This file covers 12 crystals that contain magnesium. Their linear thermal expansion coefficient at 300 K, density, bulk modulus and Young's modulus are results of calculations with PET-OMAD-S in UPET, not measured values.

| crystal | linear thermal expansion at 300 K (×10⁻⁶/K) | density (g/cm³) | bulk modulus (GPa) | Young's modulus (GPa) |
|---|---|---|---|---|
| MgZnS2 (P-4m2) | 5.00 | 3.063 | 64.96 | 62 |
| MgPdSb (half-Heusler) | 13.72 | 6.815 | 84.01 | 76 |
| CaMg3O4 (Pm-3m) | 13.93 | 3.453 | 142.11 | 257 |
| CaMgGe (half-Heusler) | 15.02 | 3.002 | 45.74 | 67 |
| MgPb2Se3 (P-3m1) | 15.41 | 7.289 | 50.28 | 69 |
| LiMgP (half-Heusler) | 15.59 | 1.944 | 52.29 | 97 |
| MgZn3O4 (Pm-3m) | 16.34 | 6.130 | 173.49 | 222 |
| Mg2AgAuSb2 (P-4m2) | 18.21 | 7.337 | 65.72 | 50 |
| MgCuBi (half-Heusler) | 21.49 | 7.762 | 59.04 | 77 |
| LiMg7 (P-6m2) | 26.78 | 1.675 | 33.19 | 48 |
| Mg2Cd (Cmcm) | 29.69 | 4.268 | 42.57 | 46 |
| Li2MgTl (Heusler) | 33.67 | 5.430 | 31.15 | 47 |

The Young's modulus ranges from 46 GPa for Mg2Cd to 257 GPa for CaMg3O4. As a tendency, the bulk modulus is higher for crystals whose Young's modulus is higher. MgPb2Se3 and Mg2AgAuSb2 run against the tendency: with a Young's modulus of 69 GPa against 50 GPa, MgPb2Se3 has the higher Young's modulus, whereas its bulk modulus, 50.28 GPa against 65.72 GPa, is lower. A second departure from the tendency appears in the comparison of LiMgP with MgZnS2. Here LiMgP has the higher Young's modulus (97 GPa versus 62 GPa), whereas its bulk modulus, 52.29 GPa, is lower than the 64.96 GPa computed for MgZnS2.